**C-axis phonon-limited resistivity at 300 K and lattice parameter c calculated for crystals of space group P-6m2 that contain phosphorus**

What follows is a table of 7 crystals of space group P-6m2 that contain phosphorus. The c-axis phonon-limited resistivity at 300 K and lattice parameter c given for each were calculated in the unnamed code with r2SCAN.

```json
[
  {"crystal": "Mo2P3", "c-axis phonon-limited resistivity at 300 K (μΩ cm)": 351.81, "c (Å)": 8.2027},
  {"crystal": "Nb2P3", "c-axis phonon-limited resistivity at 300 K (μΩ cm)": 173.25, "c (Å)": 8.5455},
  {"crystal": "Ta2P3", "c-axis phonon-limited resistivity at 300 K (μΩ cm)": 170.99, "c (Å)": 8.4727},
  {"crystal": "W2P3", "c-axis phonon-limited resistivity at 300 K (μΩ cm)": 132.45, "c (Å)": 8.2159},
  {"crystal": "Mo2SbP", "c-axis phonon-limited resistivity at 300 K (μΩ cm)": 16.63, "c (Å)": 6.9427},
  {"crystal": "Mo2SiP", "c-axis phonon-limited resistivity at 300 K (μΩ cm)": 16.01, "c (Å)": 6.6154},
  {"crystal": "Mo2AsP", "c-axis phonon-limited resistivity at 300 K (μΩ cm)": 10.60, "c (Å)": 6.5333}
]
```

- Crystals with a larger lattice parameter c tend to have a higher c-axis phonon-limited resistivity at 300 K as well, though the rule is not without exceptions.
- Compare Ta2P3 with Mo2P3. The lattice parameter c is 8.4727 Å for Ta2P3 and 8.2027 Å for Mo2P3, so that of Ta2P3 is larger. Even so, the c-axis phonon-limited resistivity at 300 K of Ta2P3, 170.99 μΩ cm, is lower than that of Mo2P3, 351.81 μΩ cm.
- The highest c-axis phonon-limited resistivity at 300 K in the table belongs to Mo2P3 (351.81 μΩ cm), the lowest to Mo2AsP (10.60 μΩ cm).